Point defects in crystals that contain cobalt: substitution energy, distance to the site's neighbours and change in volume per atom from calculation

For 9 point defects in crystals that contain cobalt, the substitution energy, distance to the site's neighbours and change in volume per atom were computed with SevenNet-l3i5 in SevenNet, and the results appear in the table.

| crystal | crystal structure | defect | substitution energy (eV) | mean distance to neighbours (Å) | change in volume (%) |
|---|---|---|---|---|---|
| Li2FeCoP2 | P-4m2 | Cu-doped, cell of 24 atoms | 0.93 | 2.71 | -2.485 |
| Co3Ru | P6_3/mmc | Fe-doped, cell of 24 atoms | -0.03 | 2.55 | -0.289 |
| Mn3Fe3Co2 | P-4m2 | Cr-doped, cell of 32 atoms | -0.19 | 2.45 | -0.273 |
| V3Co | Pm-3n | Mn-doped, cell of 32 atoms | -0.09 | 2.60 | 0.073 |
| Co3NiB2 | Cmmm | Cu-doped, cell of 36 atoms | 0.56 | 2.50 | 0.280 |
| TiCoSi | P-62m | As-doped, cell of 27 atoms | 0.04 | 2.53 | 0.648 |
| TiNbCo4 | F-43m | Sn-doped, cell of 24 atoms | 0.25 | 2.86 | 1.255 |
| TiCo2 | cubic Laves | Pd-doped, cell of 24 atoms | 0.35 | 2.43 | 2.309 |
| CoNiSi4 | Pmmn | Ru-doped, cell of 24 atoms | 0.20 | 2.43 | 2.377 |

The substitution energy ranged from -0.19 eV for Cr-doped Mn3Fe3Co2 to 0.93 eV for Cu-doped Li2FeCoP2. In this table, the change in volume per atom and the substitution energy showed no clear relation to each other. All defects were treated as neutral. Their energies assumed that atoms were exchanged with the pure elements.